Computed density of states near the Fermi level and Fermi velocity, crystals of three elements

I ran AM05 calculations in VASP 6.6.1 for 8 crystals of three elements and collected their density of states near the Fermi level and Fermi velocity in the table below. I did not relax the structures with the method used for these numbers. They were relaxed with LDA first. The mean atomic mass column comes straight from the formula, not from the calculations.

```
crystal	structure	DOS within 0.2 eV of the Fermi level (states/eV per atom)	mean Fermi velocity (×10⁵ m/s)	mean atomic mass (u)
Ti2InAg	P4mm	1.0	2.57	79.6
ZrTiGe2	Amm2	0.4	3.65	71.1
TaMoN2	P-3m1	0.4	6.33	76.2
Zn2TeSe	R-3m	0.3	6.50	84.3
Cu2IN	I-4m2	0.7	3.50	67.0
WMoN2	Pmm2	0.5	5.53	77.0
VWN2	Pmm2	0.4	4.09	65.7
Ti2CN	R-3m	0.3	6.20	30.4
```

As a rule in this table, a higher density of states near the Fermi level goes together with a lower Fermi velocity. One pair that does not fit is WMoN2 (density of states near the Fermi level 0.5 states/eV per atom, Fermi velocity 5.53 ×10⁵ m/s) and ZrTiGe2 (density of states near the Fermi level 0.4 states/eV per atom, Fermi velocity 3.65 ×10⁵ m/s). The density of states near the Fermi level of WMoN2 is higher, and still its Fermi velocity is higher.